# Minimum optical phonon frequency and maximum zone-centre phonon frequency without LO shift computed for a set of crystals of three elements

Below are the calculated minimum optical phonon frequency and maximum zone-centre phonon frequency without LO shift of 15 crystals of three elements. The calculations used PET-MAD-S 1.6+D3(BJ) as implemented in UPET.

| crystal | structure | min. optical phonon at Γ (cm⁻¹) | max. phonon at Γ, no LO shift (cm⁻¹) |
|---|---|---|---|
| Si2GeO6 | C222 | -102.2 | 1156.79 |
| ZnSiN2 | P3m1 | 179.4 | 1030.71 |
| AlBN2 | P-4m2 | 448.3 | 969.23 |
| HfMoO5 | Pm | -282.0 | 892.65 |
| K4BeAs2 | R-3m | 41.4 | 809.30 |
| NaTaO3 | R-3 | 104.4 | 772.21 |
| WMo3S8 | Pmm2 | 34.1 | 443.26 |
| K4ZnAs2 | R-3m | 41.0 | 339.41 |
| Mg3Te2S | I-4m2 | 53.2 | 333.78 |
| AlIn7Te8 | Cm | 16.5 | 333.05 |
| HfSeS | P-3m1 | 15.5 | 319.37 |
| Mg3Cd5Te8 | Pm | 28.5 | 277.71 |
| Ga4InAs5 | I-4 | 79.4 | 258.58 |
| BiTeCl | P6_3mc | 20.2 | 193.89 |
| KAgTe | P4/nmm | 34.0 | 139.77 |

The maximum zone-centre phonon frequency without LO shift ranges from 139.77 cm⁻¹ for KAgTe to 1156.79 cm⁻¹ for Si2GeO6. Knowing the minimum optical phonon frequency of a crystal in this set says little about its maximum zone-centre phonon frequency without LO shift. With minimum optical phonon frequencies of 41.4 cm⁻¹ and 41.0 cm⁻¹, K4BeAs2 and K4ZnAs2 are almost alike in this respect, but the maximum zone-centre phonon frequency without LO shift is 809.30 cm⁻¹ for K4BeAs2 and 339.41 cm⁻¹ for K4ZnAs2. Imaginary phonon frequencies are written as negative numbers in the following table, and any structure with such a frequency is not stable in the form considered.